Crystals that contain silver: calculated minimum optical phonon frequency and density

Each of the 11 crystals that contain silver in the table was calculated with SevenNet-l3i5 in SevenNet 0.13.0, and the columns give the resulting minimum optical phonon frequency and density.

| crystal | min. optical phonon at Γ (cm⁻¹) | density (g/cm³) |
|---|---|---|
| InCu2Ag (Pm) | 61.14 | 9.1 |
| Ni2CuAgSn4 (P2/m) | 37.21 | 8.2 |
| Cu4AgPt (Pm) | 48.38 | 11.4 |
| Hf2InAgO6 (P4/mmm) | -186.81 | 8.3 |
| CoCu3Ag (Imm2) | 70.52 | 9.1 |
| AgSn3 (Cmmm) | -38.33 | 7.5 |
| AgPO3 (R-3c) | -445.20 | 6.6 |
| AgPd2Sn (R3m) | 38.67 | 10.5 |
| AgS3N (R3c) | 19.58 | 3.8 |
| ZrAg2PbTe4 (Cmm2) | 27.53 | 5.9 |
| MnAg3 (Cu3Au type) | 89.38 | 9.1 |

The density ranges from 3.8 g/cm³ for AgS3N to 11.4 g/cm³ for Cu4AgPt. The minimum optical phonon frequency generally follows the density: a higher density mostly comes with a higher minimum optical phonon frequency.

Against this tendency, Cu4AgPt combines a higher density than MnAg3 (11.4 g/cm³ against 9.1 g/cm³) with a minimum optical phonon frequency that is lower (48.38 cm⁻¹ against 89.38 cm⁻¹). The 4 crystals that contain copper have a mean density of 9.4 g/cm³, the others a mean of 7.4 g/cm³. With 8.2 g/cm³ and 8.3 g/cm³, the density of Ni2CuAgSn4 and Hf2InAgO6 is almost equal. Their minimum optical phonon frequency differs clearly, 37.21 cm⁻¹ for Ni2CuAgSn4 and -186.81 cm⁻¹ for Hf2InAgO6. In this table, imaginary phonon frequencies are listed as negative numbers. Any such entry shows that the structure is unstable in its current form.